Here we compare 9 crystals of space group Pmn2_1 that contain hydrogen by their lattice parameter b, lattice parameter c and density. All values come from calculations with PBE in VASP.

| crystal | b (Å) | c (Å) | density (g/cm³) |
|---|---|---|---|
| SrCaH4 | 6.1425 | 7.04 | 2.7 |
| BaCaH4 | 6.4431 | 7.29 | 3.3 |
| AlHO2 | 4.2558 | 4.76 | 3.4 |
| YHO2 | 4.8726 | 5.49 | 4.3 |
| LiAgH2 | 5.3628 | 5.04 | 4.6 |
| GaHO2 | 4.3934 | 4.99 | 5.2 |
| CaPbH4 | 5.9948 | 7.21 | 5.3 |
| InHO2 | 4.6425 | 5.37 | 5.9 |
| LuHO2 | 4.8146 | 5.43 | 7.7 |

The lattice parameter b ranges from 4.2558 Å for AlHO2 to 6.4431 Å for BaCaH4. In most cases, a crystal with a larger lattice parameter c also shows a larger lattice parameter b. Compare LuHO2 with LiAgH2: the lattice parameter c is 5.43 Å for LuHO2 and 5.04 Å for LiAgH2, while the lattice parameter b is 4.8146 Å and 5.3628 Å. So the crystal with the larger lattice parameter c here has the smaller lattice parameter b. The series AlHO2 4.2558 Å, GaHO2 4.3934 Å, InHO2 4.6425 Å replaces one element by heavier members of its group, and the lattice parameter b rises at every step. Compared with measurements, PBE usually gives slightly larger volumes and therefore slightly lower densities.